**Volume per atom and density of states near the Fermi level of crystals of space group P-3m1**

The table below gives volume per atom and density of states near the Fermi level for 14 crystals of space group P-3m1. All values were obtained from optB88-vdW calculations carried out in VASP.

\begin{tabular}{lrr}
\hline
crystal & volume per atom (Å³) & DOS within 0.2 eV of the Fermi level (states/eV per atom) \\
\hline
CaAl2Ge2 & 21.68 & 0.10 \\
CaAl2Si2 & 21.11 & 0.12 \\
HfCu2P2 & 15.53 & 0.12 \\
ZrHf2C3 & 12.73 & 0.14 \\
Al3Pt2 & 16.30 & 0.18 \\
Be2PbP2 & 17.29 & 0.19 \\
Be2HgP2 & 16.09 & 0.28 \\
ZrTa2C3 & 11.80 & 0.30 \\
ZrNb2C3 & 11.85 & 0.31 \\
ZnPtSn2 & 21.88 & 0.42 \\
ZnPtGe2 & 18.75 & 0.42 \\
CaAl2Ga2 & 22.53 & 0.45 \\
ZnGa2Pt & 18.11 & 0.46 \\
Al3Co2 & 13.59 & 0.80 \\
\hline
\end{tabular}

Of all entries, CaAl2Ga2 shows the largest volume per atom and ZrTa2C3 the smallest, at 22.53 Å³ and 11.80 Å³ respectively. Within this table, the density of states near the Fermi level and the volume per atom show no clear relation.